# Crystals of space group P3m1 that contain sulfur: formation energy, density and lattice parameter a

Given: the formation energy, density and lattice parameter a of 11 crystals of space group P3m1 that contain sulfur, as calculated with PBE+D3(BJ) in VASP 6.6.1.

| crystal | formation energy (eV/atom) | density (g/cm³) | a (Å) |
|---|---|---|---|
| TiWSe2S2 | -0.93 | 6.58 | 3.29 |
| Nb2W2Se7S | -0.73 | 7.82 | 3.33 |
| Nb3ReSe4S4 | -0.82 | 6.46 | 3.34 |
| TaNb3Se4S4 | -0.99 | 6.27 | 3.36 |
| HfWTeS3 | -0.83 | 7.76 | 3.44 |
| Mo2Sn2Se7S | -0.31 | 6.43 | 3.49 |
| Hf2MoSnS8 | -1.10 | 5.58 | 3.53 |
| ZrTiSeS3 | -1.45 | 4.21 | 3.53 |
| Zr2Pt2Se7S | -0.89 | 7.28 | 3.72 |
| Al4In4Te2Se3S3 | -0.50 | 4.47 | 3.89 |
| Bi8Se3S | -0.19 | 9.02 | 4.16 |

Sorting by formation energy does not sort the crystals by lattice parameter a in any clear way. Averaged over the 3 crystals that contain niobium, the lattice parameter a is 3.34 Å, against 3.63 Å for the others.